The numbers below are calculated, not measured: effective electron mass and minimum direct gap for 9 crystals that contain arsenic, obtained with r2SCAN in the unnamed code.

| crystal | electron mass (mₑ) | minimum direct gap (eV) |
|---|---|---|
| Al5AsP3N (Imm2) | 0.334 | 1.586 |
| ScZnAsSe (R3m) | 0.204 | 2.136 |
| GaInAsP (Pmm2) | 0.062 | 0.726 |
| CdSnAsP (I2_12_12_1) | 0.033 | 0.357 |
| Al3In2AsP4 (R3m) | 0.352 | 2.139 |
| Zr2As3S12N (Pm) | 0.767 | 1.354 |
| Ga3As2P (Cmc2_1) | 0.161 | 1.292 |
| Al7As6P (R3m) | 0.322 | 2.547 |
| CaInAsSe (R3m) | 0.075 | 0.770 |

Minimum direct gap and effective electron mass broadly move in the same direction in this set: a larger minimum direct gap tends to come with a larger effective electron mass. Compare Al7As6P with Zr2As3S12N. Although Al7As6P has the larger minimum direct gap, 2.547 eV against 1.354 eV, its effective electron mass of 0.322 mₑ is smaller than that of Zr2As3S12N, 0.767 mₑ. Averaged over the 3 crystals that contain aluminium, the minimum direct gap comes to 2.091 eV, compared with 1.106 eV for the remaining ones. The largest minimum direct gap in the table belongs to Al7As6P (2.547 eV). The smallest belongs to CdSnAsP (0.357 eV).